Notes on point defects in crystals that contain germanium: change in volume per atom and distance to the site's neighbours

Here are 9 point defects in crystals that contain germanium. For each one we give the change in volume per atom and distance to the site's neighbours, calculated with PET-OMat-S in UPET.

```json
[
  {"crystal": "Ge2SiN4", "crystal structure": "R3m", "defect": "Cr-doped, cell of 28 atoms", "change in volume (%)": 0.1, "mean distance to neighbours (Å)": 1.86},
  {"crystal": "Si3Ge3N8", "crystal structure": "Cc", "defect": "O-doped, cell of 28 atoms", "change in volume (%)": 0.2, "mean distance to neighbours (Å)": 1.90},
  {"crystal": "SiGe4", "crystal structure": "I-4m2", "defect": "P-doped, cell of 50 atoms", "change in volume (%)": -0.6, "mean distance to neighbours (Å)": 2.39},
  {"crystal": "Si5Ge3", "crystal structure": "P-43m", "defect": "5% In", "change in volume (%)": 2.2, "mean distance to neighbours (Å)": 2.56},
  {"crystal": "Ni2Ge", "crystal structure": "P6_3/mmc", "defect": "8.33% Cd", "change in volume (%)": 1.4, "mean distance to neighbours (Å)": 2.64},
  {"crystal": "Ge11Sn5", "crystal structure": "Pmm2", "defect": "4.55% As", "change in volume (%)": 0.5, "mean distance to neighbours (Å)": 2.64},
  {"crystal": "Co4Si3Ge", "crystal structure": "R3", "defect": "In-doped, cell of 32 atoms", "change in volume (%)": 2.0, "mean distance to neighbours (Å)": 2.66},
  {"crystal": "Ge", "crystal structure": "P6_3/mmc", "defect": "12.5% In", "change in volume (%)": 5.5, "mean distance to neighbours (Å)": 2.67},
  {"crystal": "GeSb2Te4", "crystal structure": "R-3m", "defect": "25% I, +1.5% biaxial strain in the (0001) plane", "change in volume (%)": 8.5, "mean distance to neighbours (Å)": 3.43}
]
```

GeSb2Te4 with 25% I has the largest change in volume per atom in the table, at 8.5 %. P-doped SiGe4 has the smallest change in volume per atom, at −0.6 %. Crystals with a larger distance to the site's neighbours tend to have a larger change in volume per atom as well. Take Ni2Ge with 8.33% Cd and Si5Ge3 with 5% In. The distance to the site's neighbours of Ni2Ge with 8.33% Cd is larger, 2.64 Å against 2.56 Å. But its change in volume per atom is smaller, 1.4 % against 2.2 %.